## Calculated density and volume per atom for crystals that contain germanium

We take 12 crystals that contain germanium and compare their density and volume per atom, calculated with rev-vdW-DF2 using CP2K 2026.2. The formula alone gives the mean atomic mass. It does not depend on the calculations.

| crystal | density (g/cm³) | mean atomic mass (u) | volume per atom (Å³) |
|---|---|---|---|
| Si2Ge (P3m1) | 3.3 | 42.93 | 21.40 |
| SiGe2C (P-6m2) | 3.5 | 46.34 | 21.68 |
| SiGe5 (Imm2) | 4.6 | 65.21 | 23.45 |
| Ge2SeS (Pm) | 4.7 | 64.07 | 22.70 |
| Ge3SnC4 (P3m1) | 4.8 | 48.08 | 16.69 |
| Ge3N4 (P6_3/m) | 5.1 | 39.13 | 12.80 |
| GeSn (wurtzite) | 5.3 | 95.67 | 30.22 |
| GePbSe2 (R3m) | 6.3 | 109.44 | 28.86 |
| InGe4Bi3Te10 (Pm) | 6.3 | 128.24 | 33.59 |
| Ge2BiSb3Te8 (Cm) | 6.5 | 124.31 | 31.91 |
| Ni2SiGe (Pmc2_1) | 7.0 | 54.53 | 12.97 |
| Co2Ge (P6_3/mmc) | 9.1 | 63.50 | 11.55 |

The volume per atom spans from Co2Ge, at 11.55 Å³, to InGe4Bi3Te10, at 33.59 Å³. Sort by volume per atom and the mean atomic mass mostly climbs along, though a few crystals step out of line. Compare Si2Ge and Co2Ge. The volume per atom of Si2Ge is larger (21.40 Å³ against 11.55 Å³), but its mean atomic mass is lower (42.93 u against 63.50 u).